Calculated distance to the site's neighbours, change in volume per atom and substitution energy of silver-doped crystals

This table contains distance to the site's neighbours, change in volume per atom and substitution energy of 13 silver-doped crystals, computed at the MACE-MPA-0 level with MACE 0.3.16.

| crystal | crystal structure | defect | mean distance to neighbours (Å) | change in volume (%) | substitution energy (eV) |
|---|---|---|---|---|---|
| KZnF3 | cubic perovskite | Ag-doped, cell of 40 atoms | 2.24 | 3.2 | 3.77 |
| Ni4Si3Ge | R3 | Ag-doped, cell of 32 atoms | 2.70 | 2.6 | 2.54 |
| Ba2LaTaCu2O8 | P4/mmm | Ag-doped, cell of 28 atoms | 2.18 | 2.2 | 1.09 |
| Mg2Zn3O5 | R3m | Ag-doped, cell of 30 atoms | 2.25 | 2.0 | 3.27 |
| GaCuSe2 | I-42d | Ag-doped, cell of 32 atoms | 2.61 | 1.6 | 0.25 |
| LaOs4As12 | Im-3 | Ag-doped, cell of 34 atoms | 2.61 | 1.4 | 1.61 |
| PdPb2 | I4/mcm | Ag-doped, cell of 24 atoms | 3.06 | 1.1 | 0.72 |
| TiZnGa2 | P4/mmm | Ag-doped, cell of 32 atoms | 2.81 | 0.9 | 0.45 |
| TiAlRu2 | Heusler | Ag-doped, cell of 32 atoms | 2.72 | 0.5 | 1.03 |
| TiPt | Pmma | Ag-doped, cell of 32 atoms | 2.84 | 0.5 | 2.10 |
| IrRu | R-3m | Ag-doped, cell of 32 atoms | 2.76 | 0.3 | 1.86 |
| TiPt3 | Cu3Au type | Ag-doped, cell of 32 atoms | 2.80 | 0.3 | 1.55 |
| Zn4CdTe4Se | Imm2 | Ag-doped, cell of 50 atoms | 2.74 | 0.0 | 0.72 |

The distance to the site's neighbours ranges from 2.18 Å for Ag-doped Ba2LaTaCu2O8 to 3.06 Å for Ag-doped PdPb2. Crystals with a larger change in volume per atom mostly have a smaller distance to the site's neighbours. One exception is given by Ag-doped PdPb2 and Ag-doped Zn4CdTe4Se, with values of change in volume per atom of 1.1 % and 0.0 % and values of distance to the site's neighbours of 3.06 Å and 2.74 Å. Here the crystal with the larger change in volume per atom, Ag-doped PdPb2, has the larger distance to the site's neighbours. The defect energies refer to the pure elements as the source and sink of exchanged atoms. The defects are neutral.